### Densities of states near the Fermi level of crystals of space group R-3m

For 18 crystals of space group R-3m we calculated the densities of states near the Fermi level with SCAN, using VASP. The results are collected in the table below. All calculations were carried out on structures relaxed beforehand with PBEsol. Unlike the other columns, the mean atomic mass is obtained from the formula rather than from the calculations.

\begin{tabular}{lrr}
\hline
crystal & DOS within 0.2 eV of the Fermi level (states/eV per atom) & mean atomic mass (u) \\
\hline
Li3Al2 & 0.186 & 14.96 \\
CaSi2 & 0.226 & 32.08 \\
TiNiSi4 & 0.317 & 36.48 \\
Ti3Mo2N5 & 0.470 & 40.55 \\
Zr4TiN5 & 0.335 & 48.28 \\
Zr4C3N & 0.154 & 51.87 \\
IrRuSi4 & 0.376 & 67.61 \\
Ru2N & 1.000 & 72.05 \\
Nb4Se3 & 0.692 & 86.93 \\
Hf4TaC5 & 0.189 & 95.50 \\
Cd2TeS & 0.216 & 96.12 \\
Ta4WC5 & 0.326 & 96.77 \\
Ga3Pb2S2 & 0.537 & 98.24 \\
NaAg4Sb2 & 0.272 & 99.71 \\
ZnSnTe2 & 0.305 & 109.82 \\
CuPt & 0.393 & 129.31 \\
ZnPbTe2 & 0.167 & 131.94 \\
AgW & 0.626 & 145.86 \\
\hline
\end{tabular}

Ru2N shows the highest density of states near the Fermi level (1.000 states/eV per atom) and Zr4C3N the lowest (0.154 states/eV per atom). For the crystals in the table, the mean atomic mass and the density of states near the Fermi level appear to be unrelated.